For this exercise we computed the density and mean nearest-neighbour distance of 8 crystals that contain lutetium with PET-MAD-S 1.6, using UPET, and collected the results in the following table. Unlike the other columns, the mean atomic mass was not calculated but simply follows from the formula of each crystal.

```
crystal	structure	density (g/cm³)	mean nearest-neighbour distance (Å)	mean atomic mass (u)
La2LuAl3O9	Cmmm	7.172	2.01	45.2
LuPb2AsO6	P4/mmm	9.455	2.11	76.0
LuTaO4	C2/c	9.865	1.95	70.0
LuTiNbAl	Pmm2	7.323	2.91	85.7
LuAgSO	I-4m2	8.051	2.44	82.7
LuMn4Al8	I4/mmm	5.538	2.55	47.0
Lu2ZnO4	I4/mmm	9.611	2.00	68.5
LuS	zinc blende	6.716	2.55	103.5
```

The density is highest for LuTaO4, at 9.865 g/cm³, and lowest for LuMn4Al8, at 5.538 g/cm³. There is a general tendency in the table for the mean nearest-neighbour distance to decrease as the density increases. Not every pair follows the trend. Compare LuAgSO and La2LuAl3O9: the density is 8.051 g/cm³ for LuAgSO and 7.172 g/cm³ for La2LuAl3O9, while the mean nearest-neighbour distance is 2.44 Å and 2.01 Å, so here the mean nearest-neighbour distance is larger for the crystal whose density is higher. For the 5 crystals in the table that contain oxygen, the density averages 8.831 g/cm³. The other crystals have a mean density of 6.526 g/cm³.